The following table gives the formation energy, volume per atom and maximum atomic spin moment for 6 crystals of space group Pmma. The values are results of PBE calculations run in VASP.

```
crystal      formation energy (eV/atom)  volume per atom (Å³)  max. spin moment of an atom (μB)
Ca2CoNi2Ge2                       -0.44                  18.1                               0.7
LaCrAl4                           -0.26                  19.3                               2.1
SrZn2Al2Co                        -0.25                  19.1                               0.0
KIn4Ni                            -0.11                  25.6                               0.0
TaMn2Co2Ir                        -0.08                  13.2                               2.7
Fe3Co2Rh                          -0.04                  12.2                               3.0
```

The volume per atom and the maximum atomic spin moment show a broad tendency to run in opposite directions. Crystals with a larger volume per atom mostly have a smaller maximum atomic spin moment. Against this tendency, LaCrAl4 has a larger volume per atom than Ca2CoNi2Ge2 (19.3 Å³ and 18.1 Å³) but a larger maximum atomic spin moment (2.1 μB and 0.7 μB). A similar volume per atom does not imply a similar maximum atomic spin moment. For LaCrAl4 and SrZn2Al2Co, the volume per atom is 19.3 Å³ and 19.1 Å³, respectively, while the maximum atomic spin moment is 2.1 μB and 0.0 μB.